### Calculated minimum optical phonon frequency, maximum zone-centre phonon frequency without LO shift, formation energy and mean nearest-neighbour distance of crystals of space group Imm2 that contain selenium

The table below gives the minimum optical phonon frequency, maximum zone-centre phonon frequency without LO shift, formation energy and mean nearest-neighbour distance of 12 crystals of space group Imm2 that contain selenium, all calculated with PET-MAD-S 1.6 in UPET.

```
crystal	min. optical phonon at Γ (cm⁻¹)	max. phonon at Γ, no LO shift (cm⁻¹)	formation energy (eV/atom)	mean nearest-neighbour distance (Å)
Mg3CdHgSe5	26.8	318.87	-1.0813	2.60
Zn3Cd2Te4Se	31.8	199.98	-0.6169	2.66
Zn5Te2Se3	50.1	226.22	-0.7454	2.49
Be4PbSe4S	23.6	588.75	-0.7816	2.28
MgBe4Se4S	73.2	593.23	-1.0589	2.25
GeBi2Te2Se2	-84.7	215.30	-0.1671	2.76
Cd3Te2Se	31.5	171.97	-0.6351	2.72
Zn2HgSeS2	25.7	297.35	-0.7106	2.40
Mg2Pb3SeS4	-96.3	306.41	-0.9961	2.75
CdHgPb3Se5	-37.8	172.92	-0.4391	2.80
Mg2Zn3Te4Se	41.2	314.90	-0.8382	2.64
Mg3Se2S	76.6	334.51	-1.5375	2.50
```

There is a general tendency for the maximum zone-centre phonon frequency without LO shift to be lower in crystals with a higher formation energy. Compared with Cd3Te2Se, GeBi2Te2Se2 has the higher formation energy (−0.1671 eV/atom against −0.6351 eV/atom) and yet the higher maximum zone-centre phonon frequency without LO shift (215.30 cm⁻¹ against 171.97 cm⁻¹). In this table the highest formation energy belongs to GeBi2Te2Se2 (−0.1671 eV/atom) and the lowest to Mg3Se2S (−1.5375 eV/atom). Splitting the table gives a mean formation energy of −1.1024 eV/atom for the 5 crystals that contain magnesium and of −0.5851 eV/atom for all others. Imaginary frequencies appear in the phonon table as negative values. Any such value means that the structure is unstable in its present form.